**The density and mean nearest-neighbour distance of crystals that contain hafnium**

Here the calculated density and mean nearest-neighbour distance are shown for 11 crystals that contain hafnium. The values come from SevenNet-0 calculations carried out in SevenNet. The mean atomic mass follows from the formula of each crystal, so it is known before any calculation is run.

```
crystal,structure,density (g/cm³),mean atomic mass (u),mean nearest-neighbour distance (Å)
MgHf2Nb,Pmm2,9.36,119,2.99
HfNb2N3,Immm,9.89,68,2.19
HfIr,CsCl type,17.36,185,2.84
HfTaN2,P-6,13.31,97,2.15
HfTiSiSnO8,I-4m2,5.96,42,1.84
HfMoC2,P-3m1,10.50,75,2.26
ZrHf2Ti3H6,Pm,7.26,50,1.91
HfTiCN,R3m,9.46,63,2.21
SrMgHfTiO6,F-43m,5.64,43,2.14
HfTi2SiO8,Pmmm,5.59,36,1.92
HfSi2SnO8,Immm,6.51,40,1.85
```

Of the crystals in the table, HfIr has the highest density, at 17.36 g/cm³, and HfTi2SiO8 has the lowest, at 5.59 g/cm³. As a general tendency, the mean atomic mass and the density rise together: crystals whose mean atomic mass is higher usually have a higher density.

One exception is MgHf2Nb compared with HfNb2N3: its mean atomic mass is higher, 119 u against 68 u, but its density of 9.36 g/cm³ is lower than the 9.89 g/cm³ of HfNb2N3. The atoms of MgHf2Nb are heavier than those of HfNb2N3, yet MgHf2Nb is less dense. The reason is the volume per atom, which is 21.036 Å³ for MgHf2Nb and 11.374 Å³ for HfNb2N3. Since density is the mean atomic mass divided by this volume, the extra room outweighs the heavier atoms. The 4 crystals that contain oxygen have a mean density of 5.92 g/cm³, against 11.02 g/cm³ for the rest.

Calculations of this kind do not show whether all of these crystals can be made, and some of them exist only on paper.